Crystals of space group Cm that contain oxygen: formation energy, effective hole mass and band gap

This table holds calculated formation energy, effective hole mass and band gap for 15 crystals of space group Cm that contain oxygen. The calculations used PBE as implemented in VASP 6.6.1. The mean atomic mass is not a calculated result. It follows from the formula.

```json
[
  {"crystal": "Lu4Te3O3", "formation energy (eV/atom)": -2.420, "hole mass (mₑ)": 0.31, "mean atomic mass (u)": 113.07, "band gap (eV)": 1.0},
  {"crystal": "ZnCdSn4O6", "formation energy (eV/atom)": -1.195, "hole mass (mₑ)": 1.85, "mean atomic mass (u)": 62.39, "band gap (eV)": 1.0},
  {"crystal": "LuScTa2O8", "formation energy (eV/atom)": -3.191, "hole mass (mₑ)": 8.71, "mean atomic mass (u)": 59.15, "band gap (eV)": 3.6},
  {"crystal": "HfW2SnO10", "formation energy (eV/atom)": -2.231, "hole mass (mₑ)": 2.39, "mean atomic mass (u)": 58.92, "band gap (eV)": 0.7},
  {"crystal": "CaZnCd2O4", "formation energy (eV/atom)": -1.566, "hole mass (mₑ)": 0.54, "mean atomic mass (u)": 49.28, "band gap (eV)": 0.7},
  {"crystal": "MgZn3Cd3O7", "formation energy (eV/atom)": -1.402, "hole mass (mₑ)": 0.27, "mean atomic mass (u)": 47.83, "band gap (eV)": 0.3},
  {"crystal": "Zn5CdO6", "formation energy (eV/atom)": -1.348, "hole mass (mₑ)": 0.31, "mean atomic mass (u)": 44.61, "band gap (eV)": 0.4},
  {"crystal": "YSc3ZrHfO10", "formation energy (eV/atom)": -3.542, "hole mass (mₑ)": 1.74, "mean atomic mass (u)": 40.84, "band gap (eV)": 4.4},
  {"crystal": "Y2ScNbO7", "formation energy (eV/atom)": -3.337, "hole mass (mₑ)": 2.62, "mean atomic mass (u)": 38.88, "band gap (eV)": 4.2},
  {"crystal": "Li2TaNbO6", "formation energy (eV/atom)": -2.593, "hole mass (mₑ)": 1.70, "mean atomic mass (u)": 38.37, "band gap (eV)": 2.9},
  {"crystal": "ZrSiN2O", "formation energy (eV/atom)": -1.726, "hole mass (mₑ)": 1.40, "mean atomic mass (u)": 32.66, "band gap (eV)": 2.8},
  {"crystal": "NaZr2HO5", "formation energy (eV/atom)": -2.643, "hole mass (mₑ)": 1.70, "mean atomic mass (u)": 31.83, "band gap (eV)": 2.9},
  {"crystal": "Na4SiGeS5O", "formation energy (eV/atom)": -1.118, "hole mass (mₑ)": 1.32, "mean atomic mass (u)": 30.75, "band gap (eV)": 2.2},
  {"crystal": "ScAl2GaSiO8", "formation energy (eV/atom)": -2.687, "hole mass (mₑ)": 3.95, "mean atomic mass (u)": 24.98, "band gap (eV)": 3.5},
  {"crystal": "Na2LiC3N3O3", "formation energy (eV/atom)": -0.999, "hole mass (mₑ)": 2.56, "mean atomic mass (u)": 14.91, "band gap (eV)": 4.5}
]
```

A larger effective hole mass mostly goes with a larger band gap in this table. Compare HfW2SnO10 and ZrSiN2O: effective hole mass 2.39 mₑ against 1.40 mₑ, band gap 0.7 eV against 2.8 eV. Despite the larger effective hole mass, HfW2SnO10 has the smaller band gap. The same holds for LuScTa2O8 against Na2LiC3N3O3: effective hole mass 8.71 mₑ against 2.56 mₑ, hence larger for LuScTa2O8, while the band gap of LuScTa2O8 (3.6 eV) is smaller than the 4.5 eV of Na2LiC3N3O3.

Band gaps from PBE are typically underestimated relative to measurement. Whether each crystal can actually be made is not settled by these calculations. Some are known only on paper.